This table lists the degree of spin polarisation near the Fermi level, density of states near the Fermi level and maximum atomic spin moment of 9 crystals that contain antimony. We calculate all values with PBEsol in VASP. The calculations start from structures already relaxed with PBE.

```
crystal      structure  degree of spin polarisation (%)  DOS within 0.2 eV of the Fermi level (states/eV per atom)  max. spin moment of an atom (μB)
Mn3Pt3SbP2         P-6                              3.1                                                       0.50                               3.6
Mn2AlSb           P2_1                             44.7                                                       0.52                               2.3
MnCrAlSb          P2_1                              5.2                                                       0.77                               2.1
CrSbPO          P4/nmm                              4.3                                                       0.48                               2.0
Hf2Ta3MnSb2         Pm                             15.6                                                       0.72                               1.9
GaFe2Sb           P2_1                             55.1                                                       0.95                               1.7
FeSb         NiAs type                             46.7                                                       1.02                               1.4
CeTi2Ge2Sb        P4mm                             41.7                                                       1.94                               0.7
CeTi2Ga2Sb        P4mm                             47.3                                                       1.86                               0.7
```

The table's highest density of states near the Fermi level belongs to CeTi2Ge2Sb (1.94 states/eV per atom), its lowest to CrSbPO (0.48 states/eV per atom). The maximum atomic spin moment and the density of states near the Fermi level tend to move in opposite directions: a larger maximum atomic spin moment usually comes with a lower density of states near the Fermi level. Compare Mn2AlSb with CrSbPO: Mn2AlSb has a larger maximum atomic spin moment (2.3 μB against 2.0 μB), and still its density of states near the Fermi level is higher (0.52 states/eV per atom against 0.48 states/eV per atom). Averaged over the 4 crystals that contain manganese, the density of states near the Fermi level comes to 0.63 states/eV per atom. The other crystals give a mean of 1.25 states/eV per atom.